Crystals that contain oxygen: maximum zone-centre phonon frequency without LO shift, density of states near the Fermi level, formation energy and volume per atom

This table gives calculated values of maximum zone-centre phonon frequency without LO shift, density of states near the Fermi level, formation energy and volume per atom for 6 crystals that contain oxygen. The calculations were done with PBE in VASP.

| crystal | structure | max. phonon at Γ, no LO shift (cm⁻¹) | DOS within 0.2 eV of the Fermi level (states/eV per atom) | formation energy (eV/atom) | volume per atom (Å³) |
|---|---|---|---|---|---|
| PdAs2O6 | P-31m | 641.8 | 0.5 | -0.895 | 10.982 |
| RuO2 | rutile | 680.1 | 0.6 | -1.060 | 10.648 |
| MgCuO2 | P-6m2 | 522.5 | 0.5 | -1.595 | 11.202 |
| TaCdO3 | cubic perovskite | 516.9 | 0.4 | -1.991 | 13.075 |
| VWO4 | Cmmm | 674.6 | 0.4 | -2.152 | 10.860 |
| MgTaO3 | cubic perovskite | 615.8 | 0.3 | -2.245 | 12.797 |

In most cases, a crystal whose maximum zone-centre phonon frequency without LO shift is higher has a smaller volume per atom. Not every pair follows this. The volume per atom of MgTaO3 (12.797 Å³) is larger than that of MgCuO2 (11.202 Å³), even though MgTaO3 has a higher maximum zone-centre phonon frequency without LO shift, 615.8 cm⁻¹ against 522.5 cm⁻¹.